# Density and mean nearest-neighbour distance computed for crystals of two elements

The table below lists the density and mean nearest-neighbour distance of 10 crystals of two elements, all calculated with optB88-vdW in SIESTA.

```
crystal,structure,density (g/cm³),mean nearest-neighbour distance (Å)
Si3P4,P6_3/m,2.2,2.284
Na3Bi,P6_3/mmc,3.7,3.178
IrTe2,C2/m,9.7,2.689
TaN,wurtzite,12.3,1.980
SbTe4,P4/mcc,6.1,2.980
PtRh,P4/mmm,16.5,2.766
BeS,zinc blende,2.4,2.109
CdSe,wurtzite,5.4,2.680
Ta2O5,I4/mmm,5.5,1.916
SbS2,C2/c,4.2,2.608
```

At one end of the range sits Na3Bi, whose mean nearest-neighbour distance is 3.178 Å, and at the other end sits Ta2O5, with 1.916 Å. Across this set, knowing the mean nearest-neighbour distance of a crystal says little about its density.